The rows hold 6 crystals of space group Pmmn that contain arsenic. Their lattice parameter b and lattice parameter a are calculated values, obtained with r2SCAN in VASP 6.6.1. The mean atomic masses need no calculation. The formulas fix them.

```
crystal   b (Å)   a (Å)  mean atomic mass (u)
MgScTaAs   5.42  3.3981                  81.3
ScTaAlAs   5.36  3.4661                  82.0
ScTaZnAs   5.30  3.5863                  91.6
ScTaCdAs   5.48  3.4983                 103.3
ScTaInAs   5.57  3.5152                 103.9
ScTaSnAs   5.59  3.5650                 104.9
```

Crystals with a higher mean atomic mass tend to have a larger lattice parameter b. ScTaZnAs and MgScTaAs go against this. ScTaZnAs has the higher mean atomic mass (91.6 u against 81.3 u) but the smaller lattice parameter b (5.30 Å against 5.42 Å). The lattice parameter b of ScTaSnAs is the largest here, at 5.59 Å. That of ScTaZnAs is the smallest, at 5.30 Å.